Values of bulk modulus and formation energy in a set of crystals of space group R3

All entries in the table come from HSE06 calculations in the unnamed code and give the bulk modulus and formation energy of 6 crystals of space group R3. These results do not establish that every crystal listed can be made. Some exist only as computed structures.

| crystal | bulk modulus (GPa) | formation energy (eV/atom) |
|---|---|---|
| Nb3V3CoRh | 226.0 | -0.141 |
| Al3Co4Si | 196.4 | -0.277 |
| ZnCdSn2O6 | 188.3 | -1.496 |
| Zn2SiSnO6 | 231.9 | -1.850 |
| GdGa3O6 | 183.6 | -2.270 |
| Gd3GaO6 | 145.3 | -3.040 |

Zn2SiSnO6 has the highest bulk modulus (231.9 GPa) and Gd3GaO6 the lowest bulk modulus (145.3 GPa). Across the table, a higher formation energy and a higher bulk modulus generally occur together. Al3Co4Si runs against this trend: its formation energy is higher than that of Zn2SiSnO6 (-0.277 eV/atom against -1.850 eV/atom), yet its bulk modulus is lower (196.4 GPa against 231.9 GPa).